## Calculated change in volume per atom, distance to the site's neighbours and density of states near the Fermi level for point defects in crystals that contain silicon

The values of change in volume per atom, distance to the site's neighbours and density of states near the Fermi level shown here for 16 point defects in crystals that contain silicon come from PBEsol calculations carried out in VASP 6.6.1.

| crystal | crystal structure | defect | change in volume (%) | mean distance to neighbours (Å) | DOS within 0.4 eV of the Fermi level (states/eV per atom) |
|---|---|---|---|---|---|
| SiGePbC | R3m | 14.3% N | 0.714 | 1.79 | 0.15 |
| Si5Ge2C3 | R3m | 8.33% B | 1.556 | 1.97 | 0.20 |
| Si4GeC3 | Pmm2 | 16.7% N | 0.260 | 1.98 | 0.15 |
| Si7Ge4SnC4 | P3m1 | 14.3% Ga | 1.802 | 2.09 | 0.14 |
| YRh2Si2 | I4/mmm | Co-doped, cell of 25 atoms | −1.031 | 2.30 | 0.44 |
| Co3NiSi8 | I4/mmm | 6.25% Ge | 0.927 | 2.34 | 0.26 |
| CoNi3Si8 | Pmmm | Ga-doped, cell of 24 atoms | 0.455 | 2.38 | 0.18 |
| Hf2PtIrSi2 | Pmc2_1 | Cu-doped, cell of 24 atoms | −0.640 | 2.45 | 0.43 |
| CoNiSi4 | R-3m | Au-doped, cell of 24 atoms | 4.097 | 2.49 | 0.19 |
| VSi2 | P6_222 | 16.7% Ge | 2.323 | 2.59 | 0.47 |
| ScNbSi4 | I4/mmm | Mo-doped, cell of 24 atoms | −0.861 | 2.63 | 0.56 |
| PdPtSi2 | Pmn2_1 | 25% Zn | 0.243 | 2.64 | 0.29 |
| Pt2Si | P31m | Sb-doped, cell of 27 atoms | 3.028 | 2.65 | 0.15 |
| PdPtSi | C2/m | In-doped, cell of 24 atoms | 2.459 | 2.75 | 0.47 |
| Ti3TaSi4 | Pmmm | 25% As | 3.414 | 2.81 | 0.56 |
| La2InRu6Si3 | Pmm2 | Y-doped, cell of 24 atoms | −1.323 | 3.42 | 0.85 |

Crystals with a higher density of states near the Fermi level mostly show a larger distance to the site's neighbours as well, with some exceptions. Comparing Co-doped YRh2Si2 and Sb-doped Pt2Si shows an exception. The density of states near the Fermi level is higher for Co-doped YRh2Si2 (0.44 states/eV per atom) than for Sb-doped Pt2Si (0.15 states/eV per atom). The distance to the site's neighbours, however, is smaller for Co-doped YRh2Si2 (2.30 Å) than for Sb-doped Pt2Si (2.65 Å). Of all the entries, Y-doped La2InRu6Si3 comes out with the highest density of states near the Fermi level (0.85 states/eV per atom) and Si7Ge4SnC4 with 14.3% Ga with the lowest density of states near the Fermi level (0.14 states/eV per atom).